### Crystals that contain niobium: mean nearest-neighbour distance and formation energy

Here the mean nearest-neighbour distance and formation energy of 11 crystals that contain niobium are shown. Each value was calculated in CP2K, with rev-vdW-DF2 as the method.

```
crystal             mean nearest-neighbour distance (Å)  formation energy (eV/atom)
NbBrN (P3m1)                                     2.2927                       -0.84
Nb2AlCu (Pmmm)                                   2.7505                       -0.12
NbW3Te8 (P-6m2)                                  2.7758                       -0.07
Ti3Nb (Cu3Au type)                               2.9050                        0.08
Ta3Nb3Br16 (Cm)                                  2.6295                       -1.18
Nb6InPb (Pm-3)                                   2.7264                        0.12
NbPtTe2Se2 (Pm)                                  2.6452                       -0.39
Nb5Pt3Si8 (Pm)                                   2.4970                       -0.42
TiNbW2Si4 (Pmm2)                                 2.6009                       -0.17
Ti4NbN5 (R-3m)                                   2.1253                       -1.83
TaNbS4 (P-6m2)                                   2.4754                       -1.30
```

Of all crystals in the table, Nb6InPb has the highest formation energy, 0.12 eV/atom, while Ti4NbN5 has the lowest formation energy, -1.83 eV/atom. When the crystals are compared in pairs, the one with the higher formation energy usually also has the larger mean nearest-neighbour distance. Not all crystals follow the trend, as Nb6InPb and NbW3Te8 show. The formation energy is higher for Nb6InPb (0.12 eV/atom versus -0.07 eV/atom), but the mean nearest-neighbour distance of Nb6InPb, 2.7264 Å, is smaller than that of NbW3Te8, 2.7758 Å. Another exception is seen when Nb5Pt3Si8 is compared with Ta3Nb3Br16. Although the formation energy of Nb5Pt3Si8 is higher (-0.42 eV/atom versus -1.18 eV/atom), the mean nearest-neighbour distance of Nb5Pt3Si8 is smaller, with 2.4970 Å against 2.6295 Å.